The table lists the formation energy, lattice parameter a and density of 14 crystals of space group Fm-3m that contain sulfur, calculated with PET-OMat-S in UPET.

| crystal | formation energy (eV/atom) | a (Å) | density (g/cm³) |
|---|---|---|---|
| Zn3WS6 | 0.276 | 9.5047 | 4.43 |
| CrMoS6 | 0.127 | 9.1702 | 2.93 |
| WPb3S6 | -0.074 | 10.1552 | 6.33 |
| ScTaGe2S6 | -0.362 | 9.7099 | 4.09 |
| LaNi2PbS6 | -0.549 | 9.1224 | 5.74 |
| LaMgNi2S6 | -0.564 | 9.0253 | 4.27 |
| Mg2ScTaS6 | -0.710 | 9.7142 | 3.38 |
| ScTaPb2S6 | -0.794 | 9.8056 | 5.87 |
| Sr2CuWS6 | -0.818 | 9.5533 | 4.68 |
| Ba2SbAsS6 | -0.826 | 10.0036 | 4.40 |
| CaLaNi2S6 | -0.856 | 9.0722 | 4.35 |
| SrLaNi2S6 | -0.911 | 9.1262 | 4.69 |
| Sr2ZnWS6 | -0.920 | 9.6476 | 4.56 |
| Ba3WS6 | -1.227 | 10.5761 | 4.43 |

The lattice parameter a ranges from 9.0253 Å for LaMgNi2S6 to 10.5761 Å for Ba3WS6. No clear link between lattice parameter a and density appears in these values. LaNi2PbS6 and CaLaNi2S6 almost match in lattice parameter a (9.1224 Å against 9.0722 Å). Their densities, 5.74 g/cm³ and 4.35 g/cm³, do not. Mean lattice parameter a: 9.0865 Å for the 4 crystals that contain lanthanum, 9.7840 Å for the rest.